Calculations with PBE0, performed in PySCF, provide the band gaps of the 14 crystals of three elements gathered in the following table. The crystal structures entering these calculations had been relaxed with r2SCAN in a prior step. The column for mean atomic mass is derived from the chemical formula rather than from the calculations.

```
crystal	band gap (eV)	mean atomic mass (u)
YPtP (half-Heusler)	0.9	105.0
YPtSb (half-Heusler)	1.4	135.2
GaAgTe2 (I-42d)	1.5	108.2
GaAgSe2 (I-42d)	1.7	83.9
PdPt3S4 (Fmmm)	1.8	102.5
RbAgSe (half-Heusler)	1.8	90.8
Al4Sb3As (Amm2)	1.8	68.5
Al2SbAs (P-4m2)	2.1	62.7
K2CuSb (Cmcm)	2.3	65.9
CsAu3Se2 (P-3m1)	3.1	147.0
ScAgS2 (P3m1)	3.2	54.2
CsCdCl3 (cubic perovskite)	3.5	70.3
RbLiSe (half-Heusler)	3.5	57.1
HfTiO4 (P-4m2)	4.7	48.4
```

A higher mean atomic mass generally goes along with a smaller band gap in this set. Not every pair follows this pattern. Although CsAu3Se2 has a higher mean atomic mass than GaAgSe2, 147.0 u versus 83.9 u, its band gap of 3.1 eV is larger than that of GaAgSe2, which is 1.7 eV. The band gap ranges from 0.9 eV for YPtP to 4.7 eV for HfTiO4. If we separate the 3 crystals that contain platinum from the rest, their mean band gap is 1.4 eV, against 2.7 eV for the others.